Effective hole mass, band gap and effective electron mass of crystals that contain sulfur

For 13 crystals that contain sulfur, the table gives the effective hole mass, band gap and effective electron mass as calculated with LAK using VASP. Before these calculations, the structures had been relaxed with r2SCAN. No calculation is needed for the mean atomic mass, which the formula fixes.

```
crystal       structure  hole mass (mₑ)  band gap (eV)  mean atomic mass (u)  electron mass (mₑ)
SnPb2Se2S          I4mm            0.18          0.437                120.52               0.235
Cd5Te4S             R3m            0.25          0.871                110.45               0.127
In4TeSe2S          Fmm2            0.37          0.398                 97.11               0.401
Bi2Sb2Te4SeS         Cm            0.43          0.765                128.29               0.150
Zn2SeS             P3m1            0.45          2.514                 60.45               0.191
MgZn3S4              Pm            0.55          3.428                 43.59               0.240
MgCd2S3            Imm2            0.58          2.592                 57.55               0.233
HfSn3Se4S4          R3m            0.59          0.831                 81.56               0.392
Cu2GePbS4           I-4            0.92          1.073                 66.90               0.519
K2Na2H4SeS3          Cm            0.99          3.610                 25.28               0.381
PbSb2S3O3            Cm            1.35          2.543                 66.10               0.775
MgSO4              Cmcm            2.12          6.716                 20.06               0.480
CaMg4PbS6O24        P-3            5.29          5.599                 25.58               3.411
```

- At 3.411 mₑ, the effective electron mass of CaMg4PbS6O24 is the largest in the table. That of Cd5Te4S, at 0.127 mₑ, is the smallest.
- A larger effective hole mass mostly goes with a larger effective electron mass.
- Compared with In4TeSe2S, MgCd2S3 has the larger effective hole mass (0.58 mₑ against 0.37 mₑ) and still the smaller effective electron mass (0.233 mₑ against 0.401 mₑ).
- The 3 crystals that contain oxygen have a mean effective electron mass of 1.555 mₑ. The others average 0.287 mₑ.